**Calculated density, mean nearest-neighbour distance and net spin moment per atom of crystals that contain sulfur**

For 11 crystals that contain sulfur, the density, mean nearest-neighbour distance and net spin moment per atom were calculated with LDA using the unnamed code, and the results are given below. The mean atomic mass is not a calculated result but follows from the formula. Densities obtained with LDA are usually slightly too high, because the volumes are slightly smaller than measured.

| crystal | density (g/cm³) | mean nearest-neighbour distance (Å) | net moment per atom (μB) | mean atomic mass (u) |
|---|---|---|---|---|
| MgNiS2 (Fd-3m) | 4.19 | 2.40 | 0.2 | 36.8 |
| FeCu3Se2S2 (Cmm2) | 5.35 | 2.23 | 0.4 | 58.6 |
| MnZn3S4 (Pm-3m) | 5.17 | 2.48 | 0.5 | 47.4 |
| Re2TeSe2S (P3m1) | 9.84 | 2.48 | 0.0 | 115.0 |
| FeCu3S4 (P-43m) | 4.49 | 2.20 | 0.4 | 46.8 |
| Cr2S3 (R-3) | 4.48 | 2.30 | 0.0 | 40.0 |
| TaReW2S8 (P-6m2) | 7.92 | 2.40 | 0.0 | 82.6 |
| FeCu3Se2S2 (P-42m) | 5.35 | 2.26 | 0.4 | 58.6 |
| TiVPb2S6 (Pmm2) | 5.53 | 2.34 | 0.1 | 70.6 |
| FeNiS2 (Fd-3m) | 5.90 | 2.31 | 0.6 | 44.7 |
| Sm2S3 (Pnma) | 6.27 | 2.75 | 2.0 | 79.4 |

Of all entries, Re2TeSe2S has the highest density, 9.84 g/cm³, and MgNiS2 the lowest, 4.19 g/cm³. Where the mean atomic mass is higher, the density is usually higher too. Compare FeCu3Se2S2 (Cmm2) and FeNiS2: the mean atomic mass is 58.6 u for FeCu3Se2S2 (Cmm2) and 44.7 u for FeNiS2, yet the density of FeCu3Se2S2 (Cmm2), 5.35 g/cm³, is lower than that of FeNiS2, 5.90 g/cm³. The lower density of FeCu3Se2S2 (Cmm2) compared with FeNiS2 comes from its volume per atom, 18.181 Å³ against 12.575 Å³. Its atoms are heavier, but in the ratio of mean atomic mass to volume per atom the volume difference dominates.